**Calculated maximum atomic spin moment and energy above the bulk of single layers that contain sulfur**

For 7 single layers that contain sulfur, the maximum atomic spin moment and energy above the bulk were calculated in GPAW at the PBE+D3(BJ) level and are listed below.

| crystal | max. spin moment of an atom (μB) | energy above the bulk (J/m²) |
|---|---|---|
| TiPS3 | 0.497 | 0.442 |
| Ga2NiS4 | 1.277 | 0.306 |
| NbCrS4 | 0.767 | 0.554 |
| NiPS3 | 1.246 | 0.372 |
| VSnSe3S | 0.916 | 0.454 |
| VSn4S10 | 0.964 | 0.345 |
| VSeS | 0.860 | 0.573 |

By and large, energy above the bulk decreases as maximum atomic spin moment increases across these crystals. One exception: VSeS has the larger maximum atomic spin moment (0.860 μB against 0.497 μB for TiPS3), yet its energy above the bulk (0.573 J/m²) is higher than that of TiPS3 (0.442 J/m²). The highest energy above the bulk in the table belongs to VSeS (0.573 J/m²), the lowest to Ga2NiS4 (0.306 J/m²).